# Computed density of states near the Fermi level, lattice parameter a and Fermi velocity for crystals of space group R3m that contain carbon

Listed here are 9 crystals of space group R3m that contain carbon together with their density of states near the Fermi level, lattice parameter a and Fermi velocity, which were computed with r2SCAN using VASP 6.6.1. Unlike the other columns, the mean atomic mass is derived from the formula rather than calculated.

```
crystal  DOS within 0.2 eV of the Fermi level (states/eV per atom)   a (Å)  mean atomic mass (u)  mean Fermi velocity (×10⁵ m/s)
TaAlSiC                                                       0.24  3.0381                    62                           6.762
NbAlSiC                                                       0.26  3.0423                    40                           6.132
TiMoCN                                                        0.37  3.0357                    42                           5.471
HfTaSiC                                                       0.62  3.2070                   100                           4.184
HfNbSiC                                                       0.72  3.2372                    78                           3.365
HfTiC                                                         0.61  3.1924                    79                           3.260
ZrNbSiC                                                       0.72  3.2800                    56                           3.212
ZrMoSiC                                                       0.30  3.2666                    57                           3.015
TiRuCN                                                        0.58  3.0982                    44                           2.762
```

For the 3 crystals that contain hafnium, the mean density of states near the Fermi level comes to 0.65 states/eV per atom, and for the others to 0.41 states/eV per atom. In general, a larger lattice parameter a goes along with a higher density of states near the Fermi level in this set. The tendency does not hold for every pair. ZrMoSiC has the larger lattice parameter a (3.2666 Å against 3.1924 Å for HfTiC), yet its density of states near the Fermi level of 0.30 states/eV per atom is lower than that of HfTiC, at 0.61 states/eV per atom.